Listed below are 13 films with (100) faces with their density of states near the Fermi level and mean nearest-neighbour distance, as calculated with PBEsol in the unnamed plane-wave code.

```
crystal          crystal structure                    film  DOS within 0.2 eV of the Fermi level (states/eV per atom)  mean nearest-neighbour distance (Å)
Nd2CuO4(100)                I4/mmm                   5.8 Å                                                        1.3                               2.1008
Nb8In(100)                  I4/mmm                   9.8 Å                                                        1.2                               2.7203
Ta4W(100)                     I4/m                   7.3 Å                                                        1.0                               2.7023
ZrHfN(100)                  Pmn2_1                   4.9 Å                                                        0.9                               2.1052
LaMnAs(100)                      –  8 Å, La at the surface                                                        0.9                               2.5208
Nb8Au(100)                  I4/mmm                   4.8 Å                                                        0.9                               2.6898
Ti2NiPtSi2(100)             Pmn2_1                   3.7 Å                                                        0.9                               2.4013
TiVGe2(100)                   Imm2                   8.0 Å                                                        0.8                               2.5253
YMn2GeC(100)                  Cmcm                   5.6 Å                                                        0.7                               2.0545
Hf2Ge2BiSb(100)                  –  8 Å, Bi at the surface                                                        0.6                               2.7663
LaCuAuGe2(100)               I-4m2                   6.4 Å                                                        0.6                               2.6308
ZrTiSi2Ge2(100)                 C2                   6.6 Å                                                        0.6                               2.5988
NiBiP(100)                  Pca2_1                   9.0 Å                                                        0.4                               2.3627
```

The highest density of states near the Fermi level was calculated for Nd2CuO4(100), at 1.3 states/eV per atom, and the lowest density of states near the Fermi level for NiBiP(100), at 0.4 states/eV per atom. Sorting the crystals by density of states near the Fermi level left their values of mean nearest-neighbour distance without any clear pattern. For the 5 crystals that contain germanium, the mean density of states near the Fermi level came to 0.7 states/eV per atom. The remaining crystals averaged 0.9 states/eV per atom.